The density of states near the Fermi level and distance to the site's neighbours of point defects in crystals that contain silver from calculation

We calculated the density of states near the Fermi level and distance to the site's neighbours of 11 point defects in crystals that contain silver with PBEsol, using the unnamed code, and collected the results in the table below.

```
crystal    crystal structure                                           defect  DOS within 0.4 eV of the Fermi level (states/eV per atom)  mean distance to neighbours (Å)
Cu3Ag3Sn2                 Pm                       Cd-doped, cell of 32 atoms                                                       0.24                            2.912
YMgAg                  P-62m                       Zr-doped, cell of 27 atoms                                                       0.86                            3.164
Ca2In8Ag              P4/mmm                       Si-doped, cell of 44 atoms                                                       0.43                            3.220
NiCu2Ag               P2_1/m                                           25% Li                                                       0.57                            2.573
Ag                  P6_3/mmc                       Mg-doped, cell of 48 atoms                                                       0.26                            2.872
Ba2Ag2BiP              P-6m2                                           25% Cs                                                       0.21                            3.934
In4CuAg                 I422                                           25% Mg                                                       0.37                            2.878
CuAg5Sn2                  Pm  20% Au, +0.8% biaxial strain in the (001) plane                                                       0.28                            2.921
Cu5AgSn2                Amm2                       Li-doped, cell of 32 atoms                                                       0.26                            2.757
ScAgSn                 P-62m                                         16.7% Pb                                                       0.56                            3.193
CoCu2Ag                 P3m1                                         11.1% Fe                                                       0.68                            2.625
```

Within this set of crystals, the distance to the site's neighbours showed no clear dependence on the density of states near the Fermi level. The extremes of the distance to the site's neighbours were 3.934 Å for Ba2Ag2BiP with 25% Cs and 2.573 Å for NiCu2Ag with 25% Li.